## Table of density of states near the Fermi level and substitution energy for point defects in crystals that contain zirconium

Here you'll find 18 point defects in crystals that contain zirconium. For each, the density of states near the Fermi level and substitution energy were calculated with PBEsol in VASP.

| crystal | crystal structure | defect | DOS within 0.4 eV of the Fermi level (states/eV per atom) | substitution energy (eV) |
|---|---|---|---|---|
| Zr3Ta3Mo2Si4 | Amm2 | W-doped, cell of 24 atoms | 0.636 | 0.199 |
| Li3Zr2Ir3B | R3m | S-doped, cell of 36 atoms | 0.494 | -0.164 |
| ZrCo2Si2 | I4/mmm | Mn-doped, cell of 25 atoms | 0.636 | 0.775 |
| ZrTi3N4 | Pm-3m | Mo-doped, cell of 32 atoms | 0.428 | 2.481 |
| ZrHfWMo3 | R3m | Fe-doped, cell of 24 atoms | 0.639 | 0.188 |
| Zr3O | R-3c | S-doped, cell of 32 atoms | 0.645 | 3.040 |
| Zr2HfTiN2 | Amm2 | C-doped, cell of 24 atoms | 0.532 | 2.069 |
| ZrNb3C4 | R-3m | Ti-doped, cell of 32 atoms | 0.336 | 0.185 |
| Zr3Nb2Ga3 | P6_3/mcm | Cd-doped, cell of 32 atoms | 0.705 | 1.899 |
| Zr3Tl | Pm-3n | Bi-doped, cell of 32 atoms | 1.050 | -0.190 |
| ZrNi4Sn | F-43m | Ga-doped, cell of 24 atoms | 0.865 | -0.186 |
| ZrHfTiN3 | P3m1 | Ta-doped, cell of 24 atoms | 0.340 | 1.602 |
| ZrNbC2 | R-3m | Ta-doped, cell of 28 atoms | 0.294 | -0.172 |
| Zr2N | P4_2/mnm | O-doped, cell of 24 atoms | 0.502 | -1.611 |
| ZrVC2 | R-3m | Ta-doped, cell of 28 atoms | 0.402 | -0.666 |
| Zr2AlRh4Pb | R-3m | Sc-doped, cell of 32 atoms | 0.605 | -0.291 |
| Zr3CN | R3c | Se-doped, cell of 30 atoms | 0.594 | 2.425 |
| Zr5HfN6 | P2/m | C-doped, cell of 24 atoms | 0.304 | 1.771 |

Sorting by density of states near the Fermi level doesn't bring the substitution energy into any clear order here. Bi-doped Zr3Tl comes out on top for density of states near the Fermi level with 1.050 states/eV per atom, while Ta-doped ZrNbC2 sits at the bottom with 0.294 states/eV per atom.

These are neutral defects, with energies given for exchange of atoms with the pure elements.